### Ionisation energy, surface energy, electron affinity and mean nearest-neighbour distance across films with (11-20) faces

The table below lists the ionisation energy, surface energy, electron affinity and mean nearest-neighbour distance of 12 films with (11-20) faces, calculated with PBE in VASP 6.6.1.

| crystal | crystal structure | film | ionisation energy (eV) | surface energy (J/m²) | electron affinity (eV) | mean nearest-neighbour distance (Å) |
|---|---|---|---|---|---|---|
| MgCd2SeS2(11-20) | P3m1 | 6.3 Å | 5.969 | 0.404 | 3.9 | 2.48 |
| Al2SbAs(11-20) | P3m1 | 6.3 Å | 5.088 | 0.529 | 4.5 | 2.52 |
| InP(11-20) | wurtzite | 8.4 Å | 5.385 | 0.505 | 3.9 | 2.54 |
| InBP2(11-20) | R3m | 5.5 Å | 4.192 | 0.060 | 4.1 | 2.09 |
| Ga3AsP2(11-20) | P3m1 | 7.9 Å | 5.215 | 0.646 | 4.0 | 2.38 |
| Mg3Bi2(11-20) | P-3m1 | 9.4 Å | 4.098 | 0.408 | 4.0 | 2.94 |
| Al4GaSb5(11-20) | R3m | 6.6 Å | 4.837 | 0.548 | 4.8 | 2.69 |
| AlP(11-20) | wurtzite | 11.7 Å | 5.763 | 0.806 | 3.9 | 2.35 |
| Ga2In3As4P(11-20) | R3m | 4.2 Å | 5.222 | 0.376 | 3.7 | 2.49 |
| MnCdSe2(11-20) | R3m | 6.4 Å | 4.761 | 0.342 | 4.4 | 2.53 |
| AlGa2AsP2(11-20) | P3m1 | 4.0 Å | 5.594 | 0.555 | 3.7 | 2.33 |
| ScGaO3(11-20) | R-3 | 10.4 Å | 6.556 | 1.239 | 3.5 | 1.96 |

Al4GaSb5(11-20) has the largest electron affinity in the set, at 4.8 eV, while the smallest electron affinity belongs to ScGaO3(11-20), at 3.5 eV. On the whole, the higher the ionisation energy, the smaller the electron affinity. Compare Al2SbAs(11-20) and Mg3Bi2(11-20). The ionisation energy of Al2SbAs(11-20) (5.088 eV) is higher than that of Mg3Bi2(11-20) (4.098 eV), but the electron affinity of Al2SbAs(11-20) (4.5 eV) is larger than that of Mg3Bi2(11-20) (4.0 eV).